Calculations with HSE06@PBE in GPAW 26.7.0 supply the band gaps of the 11 crystals that contain sulfur shown below. Before these calculations, the structures were relaxed with a different method, r2SCAN+rVV10. The mean atomic mass given in the table is determined by the composition alone and does not derive from the calculations.

```
crystal           mean atomic mass (u)  band gap (eV)
GeSnS3 (P2_1/c)                     58          2.135
Ge2SeS (P1)                         64          1.579
Ge2SeS (P2_1/c)                     64          1.551
W2MoS6 (P3m1)                       73          1.426
Ge4Se3S (P-1)                       70          1.416
GeSnSeS (P2_1/m)                    76          1.257
W2Mo2Se7S (P3m1)                    95          1.067
PtSeS (P6_3mc)                     102          0.863
Mo4Te5SeS2 (Cm)                     97          0.855
Sn2SeS (Pmc2_1)                     87          0.850
Sn4Te2SeS (Pm)                     105          0.537
```

In general, a higher mean atomic mass is accompanied by a smaller band gap, though the relation is not strict. An exception is found in PtSeS and Sn2SeS. The mean atomic mass of PtSeS is higher (102 u against 87 u), but its band gap, at 0.863 eV, is larger than that of Sn2SeS, at 0.850 eV. Averaged over the 5 crystals that contain germanium, the band gap amounts to 1.588 eV. For the others, the average is 0.933 eV.